Results for crystals of three elements: maximum atomic spin moment and density

The table lists maximum atomic spin moment and density for 9 crystals of three elements, calculated with PBEsol in Quantum ESPRESSO. Mean atomic mass is given for reference and is fixed by the formula of each crystal.

| crystal | structure | max. spin moment of an atom (μB) | density (g/cm³) | mean atomic mass (u) |
|---|---|---|---|---|
| Ir2Pb2O5 | P4/mmm | 0.5 | 11.83 | 98 |
| Al2CuO4 | Imma | 0.6 | 4.56 | 26 |
| VAl3O6 | R3 | 1.5 | 4.23 | 23 |
| Co3PdPt2 | P4/mmm | 1.9 | 14.50 | 112 |
| MnFe2Pt | P-6m2 | 2.9 | 11.60 | 90 |
| Fe7Pd6Pt | P4/mmm | 3.0 | 10.95 | 87 |
| LiCrTe2 | P-3m1 | 3.0 | 5.87 | 79 |
| KCrF3 | I4/mcm | 3.2 | 3.51 | 30 |
| MnCdTe2 | Cm | 4.1 | 5.51 | 106 |

Of all entries, Co3PdPt2 shows the highest density (14.50 g/cm³) and KCrF3 the lowest (3.51 g/cm³). Mean atomic mass and density tend to move together here. Crystals with a higher mean atomic mass mostly show a higher density. MnCdTe2 and MnFe2Pt do not follow this tendency. MnCdTe2 has the higher mean atomic mass (106 u against 90 u), but its density is lower (5.51 g/cm³ against 11.60 g/cm³). The lower density of MnCdTe2 compared with MnFe2Pt comes from the volume per atom alone. It is 31.829 Å³ in MnCdTe2 and 12.949 Å³ in MnFe2Pt, which more than compensates for the heavier atoms of MnCdTe2.